For 11 crystals that contain sulfur, the band gap and density were calculated with PBEsol. The calculations were run in GPAW, and the results are collected in the table below.

```json
[
  {"crystal": "Pt2Se3S", "structure": "Cm", "band gap (eV)": 0.0, "density (g/cm³)": 9.5},
  {"crystal": "Zn4Te2SeS", "structure": "P2/m", "band gap (eV)": 0.0, "density (g/cm³)": 6.6},
  {"crystal": "Fe2PbS3", "structure": "Cmcm", "band gap (eV)": 0.0, "density (g/cm³)": 6.6},
  {"crystal": "Ge2TeS", "structure": "P4/mmm", "band gap (eV)": 0.0, "density (g/cm³)": 5.6},
  {"crystal": "TiSn3TeSe3S4", "structure": "R3m", "band gap (eV)": 0.0, "density (g/cm³)": 5.1},
  {"crystal": "CuAg2AsS4", "structure": "I-42m", "band gap (eV)": 0.0, "density (g/cm³)": 4.9},
  {"crystal": "ZrSeS", "structure": "Imma", "band gap (eV)": 0.0, "density (g/cm³)": 4.7},
  {"crystal": "LiGaSeS", "structure": "P2/m", "band gap (eV)": 0.8, "density (g/cm³)": 4.4},
  {"crystal": "AlInS3", "structure": "R-3", "band gap (eV)": 1.5, "density (g/cm³)": 4.1},
  {"crystal": "Rb2Li2SeS", "structure": "P2_1/m", "band gap (eV)": 2.6, "density (g/cm³)": 3.4},
  {"crystal": "Rb2GeS3", "structure": "C2/m", "band gap (eV)": 2.2, "density (g/cm³)": 3.1}
]
```

The density ranges from 3.1 g/cm³ for Rb2GeS3 to 9.5 g/cm³ for Pt2Se3S. A larger band gap usually goes together with a lower density in this table. Rb2Li2SeS and Rb2GeS3 run against this tendency. Rb2Li2SeS has the larger band gap (2.6 eV against 2.2 eV), yet its density is higher (3.4 g/cm³ against 3.1 g/cm³).